The table below lists the electron affinity, ionisation energy and band gap of 10 films that contain strontium, calculated with HSE06@PBE in GPAW. Note the two steps: the structures were relaxed with PBE, and the properties were calculated afterwards with a different method.

```
crystal           crystal structure                     film  electron affinity (eV)  ionisation energy (eV)  band gap (eV)
SrF2(111)                  fluorite                    6.8 Å                     1.2                    9.46            8.3
BaSrCl2F2(110)                 Imma                    4.3 Å                     1.7                    8.51            6.8
SrClF(100)                   P4/nmm                   10.4 Å                     1.2                    7.61            6.4
Sr2IBrCl2(11-20)                R3m                    9.6 Å                     2.6                    7.29            4.7
Sr2SO(11-20)                   R-3m                    5.9 Å                     2.1                    4.66            2.5
SrMgCdP2(0001)                    –  15 Å, Mg at the surface                     2.4                    4.24            1.8
BaSrO2(11-20)                     –   8 Å, Ba at the surface                     1.1                    4.10            3.0
SrH2(110)                  fluorite                   10.4 Å                     1.5                    3.89            2.4
SrCdPbP2(0001)                    –  15 Å, Pb at the surface                     3.0                    3.79            0.8
SrHfCO(11-20)                   R3m                    5.2 Å                     2.3                    3.20            0.9
```

If you compare the ionisation energy and the band gap column, you will see that a higher ionisation energy mostly goes with a larger band gap. One exception is Sr2SO(11-20), whose ionisation energy of 4.66 eV is higher than the 4.10 eV of BaSrO2(11-20), whilst its band gap, 2.5 eV, is smaller than 3.0 eV. The largest band gap in the table belongs to SrF2(111) and the smallest band gap to SrCdPbP2(0001).